For 8 films with (11-20) faces that contain sulfur, the electron affinity, ionisation energy and minimum direct gap were calculated in VASP 6.6.1 at the r2SCAN level and are listed below. Before these calculations, all structures were relaxed using PBE.

| crystal | crystal structure | film | electron affinity (eV) | ionisation energy (eV) | minimum direct gap (eV) |
|---|---|---|---|---|---|
| SnPb2SeS2(11-20) | P3m1 | 8.5 Å | 3.32 | 4.58 | 1.42 |
| La2Se2S(11-20) | P-6m2 | 4.6 Å | 3.32 | 4.80 | 1.47 |
| Pb3Se2S(11-20) | P-3m1 | 8.7 Å | 3.40 | 4.93 | 1.56 |
| SnPbSeS(11-20) | R3m | 4.3 Å | 3.27 | 4.90 | 1.75 |
| Cd3SeS2(11-20) | P3m1 | 8.5 Å | 4.23 | 6.18 | 1.95 |
| Cd5Te4S(11-20) | R3m | 4.6 Å | 3.41 | 5.76 | 2.35 |
| ZnS(11-20) | R3m | 5.8 Å | 3.30 | 6.44 | 3.14 |
| Mg2SeS(11-20) | R3m | 8.3 Å | 3.05 | 6.55 | 3.55 |

- As a general tendency, a larger minimum direct gap goes with a higher ionisation energy in this table.
- Compare SnPbSeS(11-20) with Pb3Se2S(11-20). The minimum direct gap of SnPbSeS(11-20) is larger (1.75 eV against 1.56 eV), yet its ionisation energy (4.90 eV) is lower than that of Pb3Se2S(11-20) (4.93 eV).
- Averaged over the 3 crystals that contain lead, the minimum direct gap is 1.58 eV, against 2.49 eV for the rest.
- Minimum direct gap ranges from 1.42 eV for SnPb2SeS2(11-20) up to 3.55 eV for Mg2SeS(11-20).